# Point defects in crystals that contain selenium compared by change in volume per atom and distance to the site's neighbours

The following table gathers the change in volume per atom and distance to the site's neighbours of 7 point defects in crystals that contain selenium. All values come from calculations with PET-OMat-S+D3(BJ), carried out in UPET 0.3.1.

\begin{tabular}{lrrrr}
\hline
crystal & crystal structure & defect & change in volume (\%) & mean distance to neighbours (Å) \\
\hline
Zn6SeS5 & P3m1 & Cd-doped, cell of 36 atoms & 1.436 & 2.5312 \\
Al2TeSe & P6\_3mc & Sb-doped, cell of 32 atoms & 1.014 & 2.6313 \\
W4TeSe7 & P3m1 & Sb-doped, cell of 48 atoms & 0.612 & 2.7418 \\
ZrSnSeS3 & P3m1 & Br-doped, cell of 24 atoms & 0.081 & 2.7933 \\
MgCd4Te4Se & Cm & 12.5\% Sb & -0.038 & 2.7505 \\
Se & P3\_121 & 3.7\% Cl & -0.508 & 2.6637 \\
HfSeS & P-3m1 & 12.5\% P & -0.646 & 2.5627 \\
\hline
\end{tabular}

The distance to the site's neighbours ranges from 2.5312 Å for Cd-doped Zn6SeS5 up to 2.7933 Å for Br-doped ZrSnSeS3. In this table, the change in volume per atom and the distance to the site's neighbours show no clear relation to each other.